### Calculated density, longitudinal speed of sound and transverse speed of sound of crystals of space group I-4m2

Below are the density, longitudinal speed of sound and transverse speed of sound of 10 crystals of space group I-4m2. They come from r2SCAN calculations in GPAW.

| crystal | density (g/cm³) | longitudinal speed of sound (km/s) | transverse speed of sound (km/s) |
|---|---|---|---|
| Cd3Se2S | 5.297 | 3.800 | 1.734 |
| Hg3Se2S | 7.658 | 3.027 | 1.324 |
| Ga2InSb2As | 5.540 | 4.182 | 2.381 |
| In3As2P | 5.289 | 4.412 | 2.421 |
| Ga2AgAsSe2 | 5.466 | 4.161 | 2.090 |
| ZnCd2Te3 | 5.692 | 3.406 | 1.734 |
| AlIn2P3 | 4.062 | 5.620 | 3.106 |
| In2AgAsSe2 | 5.600 | 3.696 | 1.756 |
| Cd2HgTe2Se | 6.367 | 3.146 | 1.504 |
| AlIn2As3 | 5.048 | 4.643 | 2.584 |

For density, Hg3Se2S stands at the top with 7.658 g/cm³. AlIn2P3 stands at the bottom with 4.062 g/cm³. Density and longitudinal speed of sound mostly run in opposite directions. A higher density usually comes with a lower longitudinal speed of sound. Compare Ga2InSb2As with Cd3Se2S. The density of Ga2InSb2As is higher, at 5.540 g/cm³ against 5.297 g/cm³. But its longitudinal speed of sound is higher, at 4.182 km/s against 3.800 km/s. For the 5 crystals that contain indium, the density averages 5.108 g/cm³. The remaining crystals average 6.096 g/cm³.